This memo covers 12 point defects in crystals that contain aluminium. Their distance to the site's neighbours and change in volume per atom were calculated with UPET 0.3.1 using PET-OMat-S, and the results are tabulated below.

| crystal | crystal structure | defect | mean distance to neighbours (Å) | change in volume (%) |
|---|---|---|---|---|
| LuAlO3 | R3m | Sn-doped, cell of 35 atoms | 2.12 | -0.6 |
| AlGa2As3 | Cm | 8.33% S | 2.52 | -0.1 |
| Ti3AlCo4 | Im-3m | Ge-doped, cell of 32 atoms | 2.55 | 0.0 |
| NbAl3Pt2 | Pmc2_1 | 12.5% Pd | 2.77 | 0.2 |
| NaAlSi | P4/nmm | Ge-doped, cell of 24 atoms | 2.63 | 0.4 |
| Zn2Al5 | C2/m | Ga-doped, cell of 35 atoms | 2.86 | 0.5 |
| Al | fcc | 6.25% Ta | 2.84 | 1.0 |
| AlP | wurtzite | Te-doped, cell of 36 atoms | 2.67 | 1.8 |
| Al3Sb2As | P3m1 | Sn-doped, cell of 24 atoms | 2.79 | 2.0 |
| Sc2AlN3 | P4/nmm | Pb-doped, cell of 48 atoms | 2.30 | 2.3 |
| Mg2Al3GaO8 | R-3m | Ge-doped, cell of 28 atoms | 2.07 | 2.8 |
| Al3Ga3AsP5 | Pmm2 | Sn-doped, cell of 24 atoms | 2.61 | 3.4 |

Comparing change in volume per atom with distance to the site's neighbours across the table shows no obvious pattern.